Calculated basal-plane Drude plasma energy, basal-plane product of resistivity and mean free path and shear modulus for 13 crystals that contain carbon. Method PBE, program VASP.

```
crystal           basal-plane Drude plasma energy (eV)  basal-plane product of resistivity and mean free path (×10⁻¹⁶ Ω m²)  shear modulus (GPa)
TiTaCN (P4/mmm)                                    7.5                                                                7.248                193.8
HfTa2C3 (I4/mmm)                                   6.6                                                                9.561                212.0
Hf2CN (P4/mmm)                                     6.3                                                               11.615                193.1
ZrTaC2 (P4/mmm)                                    6.2                                                               10.334                200.3
TiNbC2 (P4/mmm)                                    5.8                                                                9.777                208.1
MoC (WC type)                                      4.3                                                               15.550                245.1
HfMoCN (P3m1)                                      4.1                                                               11.477                166.8
TiCrCN (P4/mmm)                                    3.8                                                               16.035                172.9
NbMoCN (P3m1)                                      3.5                                                               20.630                196.7
Hf2TiC3 (P-3m1)                                    3.5                                                               26.666                177.6
Hf2TiC3 (I4/mmm)                                   3.1                                                               29.893                176.7
HfMoC (P3m1)                                       2.3                                                               20.166                 59.1
TiWC (P3m1)                                        1.5                                                               51.869                123.3
```

Where the basal-plane Drude plasma energy is higher, the shear modulus is mostly higher too. Exception: TiTaCN has the higher basal-plane Drude plasma energy (7.5 eV vs 4.3 eV for MoC), but its shear modulus is lower (193.8 GPa vs 245.1 GPa). The highest shear modulus belongs to MoC (245.1 GPa) and the lowest to HfMoC (59.1 GPa).